Calculations with PBEsol, carried out in GPAW, yielded the Drude plasma energy and c-axis product of resistivity and mean free path of the 10 elemental crystals shown in the table.

| crystal | structure | Drude plasma energy (eV) | c-axis product of resistivity and mean free path (×10⁻¹⁶ Ω m²) |
|---|---|---|---|
| Mg | hcp | 7.7 | 8.91 |
| Ba | hcp | 2.5 | 27.41 |
| Ir | P4_2/mnm | 6.4 | 5.13 |
| Lu | hcp | 4.4 | 5.81 |
| Zr | hcp | 4.2 | 9.41 |
| Pt | hcp | 8.2 | 4.11 |
| Ta | bcc | 9.1 | 4.19 |
| Na | bcc | 6.0 | 13.94 |
| Cd | P6_3/mmc | 8.4 | 9.46 |
| Nb | bcc | 9.4 | 3.83 |

Among the crystals listed, Nb has the highest Drude plasma energy, at 9.4 eV, and Ba the lowest, at 2.5 eV. A general tendency is observed for the Drude plasma energy to fall as the c-axis product of resistivity and mean free path rises. The tendency is not followed by Cd and Ir. Although the c-axis product of resistivity and mean free path of Cd is larger (9.46 ×10⁻¹⁶ Ω m² against 5.13 ×10⁻¹⁶ Ω m²), its Drude plasma energy is higher than that of Ir (8.4 eV against 6.4 eV).